**Films with (100) faces: mean nearest-neighbour distance and surface energy**

The table below lists 19 films with (100) faces with their mean nearest-neighbour distance and surface energy, all of them calculated with r2SCAN in the unnamed plane-wave code.

```
crystal          crystal structure    film  mean nearest-neighbour distance (Å)  surface energy (J/m²)
KHg2(100)                     Imma  10.2 Å                                3.234                   0.31
YScPb(100)                  I4/mmm   9.0 Å                                3.116                   1.25
PaSb2(100)                  P4/nmm   8.6 Å                                3.038                   0.98
In3SbTe2(100)                 Immm   4.3 Å                                2.871                   0.32
SnPb2Se3(100)                 Immm   4.3 Å                                2.778                   0.19
ZrSi(100)                     Pnma   6.9 Å                                2.560                   2.43
W2MoSi6(100)                  C2/m  15.6 Å                                2.556                   2.61
LaClO(100)                  P4/nmm   4.1 Å                                2.509                   0.54
AlCu8(100)                  I4/mmm   7.6 Å                                2.474                   1.77
Zn3Hg2Se5(100)                Imm2   4.1 Å                                2.420                   0.25
Al2CuAsSe2(100)              I-4m2   5.9 Å                                2.393                   0.70
Mg2InCuS4(100)               I-42m  14.0 Å                                2.382                   1.24
NiPdGe2(100)                Pmn2_1   7.0 Å                                2.364                   1.36
CoNi2Si6(100)                 Immm   7.6 Å                                2.302                   1.58
Sc3In2N5(100)                 C2/m   4.6 Å                                2.112                   2.57
ScTaO4(100)                   Cmmm  10.0 Å                                1.933                   2.37
ZrTiO4(100)                   Pmma   7.8 Å                                1.924                   0.85
SiGeO4(100)                   C2/m   8.7 Å                                1.779                   1.93
CO2(100)                  P4_12_12   9.9 Å                                1.314                   0.13
```

Of all the crystals here, the surface energy is highest for W2MoSi6(100) (2.61 J/m²) and lowest for CO2(100) (0.13 J/m²). Sorting by mean nearest-neighbour distance leaves the surface energies scattered, so for this set there is no clear link between them.

ScTaO4(100) and ZrTiO4(100) have nearly the same mean nearest-neighbour distance, 1.933 Å and 1.924 Å, yet their surface energies are clearly apart, at 2.37 J/m² and 0.85 J/m². Of the crystals here, 4 contain silicon. Their mean surface energy is 2.14 J/m², against 0.99 J/m² for the others.